The maximum atomic spin moment, change in volume per atom and distance to the site's neighbours of 17 point defects in crystals that contain aluminium were calculated with PBEsol in VASP and are gathered in the table that follows.

```
crystal     crystal structure                                                                defect  max. spin moment of an atom (μB)  change in volume (%)  mean distance to neighbours (Å)
AlN               zinc blende                                                               3.7% Co                              2.62                   0.1                             1.93
Al2Cu            antifluorite                                            Mn-doped, cell of 24 atoms                              1.66                   0.6                             2.45
CeAl2             cubic Laves                                            Sn-doped, cell of 24 atoms                              0.63                   1.6                             2.87
Al2Ga2SiO8                 Cm                                                               6.25% N                              0.53                   1.1                             1.86
KAlSiO4                  P6_3                                                               12.5% N                              0.50                   2.3                             1.76
SrLaAlO4                 I4mm                                             N-doped, cell of 35 atoms                              0.49                   0.6                             2.01
NbAlO4                   C2/m                                                              16.7% Sn                              0.47                   0.9                             2.06
Al2CoAg                P4/mmm     Au-doped, −3% biaxial strain in the (001) plane, cell of 32 atoms                              0.38                  −0.1                             2.82
AlGaO3                     Cm                                                               8.33% P                              0.30                   8.4                             2.18
YAlN2                    P3m1                                                               16.7% C                              0.30                   2.1                             2.17
Al2O3                    R-3c                                            Pb-doped, cell of 40 atoms                              0.28                   4.6                             2.25
Mg3Al2O6                  R3m                                            Sb-doped, cell of 44 atoms                              0.20                   2.8                             2.20
Al4PN3                     Pm                                            Si-doped, cell of 32 atoms                              0.17                   4.4                             2.32
AlInCdO4                  R3m  Hg-doped, +1.5% biaxial strain in the (0001) plane, cell of 28 atoms                              0.15                   0.7                             2.30
AlF3                ReO3 type                                                                25% Zn                              0.14                   7.3                             1.94
Ga3AlN4                    Pm                                            Pb-doped, cell of 32 atoms                              0.14                   4.1                             2.26
GaAlN2                    R3m                                            Pb-doped, cell of 28 atoms                              0.14                   4.7                             2.26
```

The change in volume per atom and the maximum atomic spin moment largely move against each other, and a smaller maximum atomic spin moment is found mostly among the crystals whose change in volume per atom is larger. Compare Sn-doped CeAl2 with Au-doped Al2CoAg. The former has the larger change in volume per atom, 1.6 % against −0.1 %, but its maximum atomic spin moment is larger, 0.63 μB against 0.38 μB.